Here are the maximum atomic spin moments I calculated for 8 crystals of space group Fm-3m, using HSE06 as implemented in VASP. For the structures, I took the ones previously relaxed with r2SCAN. I included the mean atomic mass, though it comes from the formula alone and not from the calculations.

\begin{tabular}{lrr}
\hline
crystal & mean atomic mass (u) & max. spin moment of an atom (μB) \\
\hline
NaMoF6 & 29.12 & 0.88 \\
ZrCoF6 & 33.02 & 2.79 \\
Sr2CrPbO6 & 53.04 & 2.21 \\
Rb2VF6 & 37.32 & 0.98 \\
HfCoF6 & 43.93 & 2.79 \\
TiCoF6 & 27.60 & 2.79 \\
CoSnF6 & 36.45 & 2.79 \\
Ba2NbFeO6 & 51.94 & 4.23 \\
\hline
\end{tabular}

The largest maximum atomic spin moment belongs to Ba2NbFeO6 and the smallest maximum atomic spin moment belongs to NaMoF6, with values of 4.23 μB and 0.88 μB. In this set of crystals, knowing the maximum atomic spin moment tells you little about the mean atomic mass.